### How crystals that contain germanium compare: band gaps

Below are calculated band gaps for 16 crystals that contain germanium. The calculations used r2SCAN+D3(BJ) and ran in the unnamed code. These calculations start from structures that were already relaxed with PBEsol. The mean atomic mass is simply worked out from the chemical formula, not from the calculations.

| crystal | structure | mean atomic mass (u) | band gap (eV) |
|---|---|---|---|
| Ge3N4 | Fd-3m | 39 | 2.66 |
| PdPtSiGe | Pm | 101 | 0.00 |
| Pt2SiGe | Pmn2_1 | 123 | 0.00 |
| Ir2SiGe | Heusler | 121 | 0.00 |
| Ta2WGe3 | Cmcm | 127 | 0.00 |
| Ru2SiGe | Heusler | 76 | 0.00 |
| HfSi3Ge2N8 | Pm | 37 | 3.15 |
| Ti2SiGe | P2_1/m | 49 | 0.00 |
| Ge2SiN4 | I-42d | 33 | 3.11 |
| Pd2SiGe | Pmn2_1 | 78 | 0.00 |
| Si5GeN8 | I-4 | 23 | 4.23 |
| GeSn2N4 | P2_1/m | 52 | 0.96 |
| Ge3N4 | I-43d | 39 | 2.35 |
| Ge3N4 | P6_3/m | 39 | 2.60 |
| SiGe5N8 | I-4 | 36 | 2.74 |
| ZrHfSi3GeN8 | Pm | 38 | 2.62 |

On average, the band gap is 2.71 eV for the 9 crystals that contain nitrogen, and 0.00 eV for the others. There is a clear trend. A higher mean atomic mass tends to come with a smaller band gap. A few crystals may break it. Ge3N4 (Fd-3m) and ZrHfSi3GeN8 go against the trend. The mean atomic mass is 39 u for Ge3N4 (Fd-3m) and 38 u for ZrHfSi3GeN8. But the band gap is 2.66 eV for Ge3N4 (Fd-3m) and 2.62 eV for ZrHfSi3GeN8, so it is larger for Ge3N4 (Fd-3m).

Whether all of these crystals can be made is a separate question. These calculations do not answer it. Some of the crystals are known only on paper.